For 11 crystals of space group C2/m, PBEsol calculations in VASP 6.6.1 yield the minimum direct gap, density, volume per atom and formation energy shown in the table.

```
crystal,minimum direct gap (eV),density (g/cm³),volume per atom (Å³),formation energy (eV/atom)
LiLa3Au2O6,2.85,6.81,18.6,-2.4323
Li5NbO5,3.21,3.26,9.6,-2.3582
VInO4,3.02,4.59,13.9,-2.1002
Mg2Sn3O8,2.53,5.44,12.5,-2.0316
WSn2O5,2.55,6.32,16.5,-1.7260
Sr2ZrHfN4,0.65,7.36,14.1,-1.5201
CdBiS2Br,1.73,6.36,24.3,-0.6327
CdPb5S6,0.72,7.51,24.7,-0.5378
Sb3Se4Br,0.71,5.95,26.6,-0.3555
Ge3PbTe2Se2,0.23,6.85,25.4,-0.2051
Si5Sn,0.28,3.24,22.1,0.0709
```

Crystals with a higher formation energy mostly have a smaller minimum direct gap. The trend fails for CdPb5S6 against Sr2ZrHfN4: CdPb5S6 leads in formation energy (-0.5378 eV/atom against -1.5201 eV/atom), but its minimum direct gap is larger (0.72 eV against 0.65 eV).

Si5Sn has the highest formation energy in the table, at 0.0709 eV/atom, and LiLa3Au2O6 the lowest, at -2.4323 eV/atom. Splitting the table, the 5 crystals that contain oxygen give a mean formation energy of -2.1297 eV/atom, the remaining ones -0.5301 eV/atom.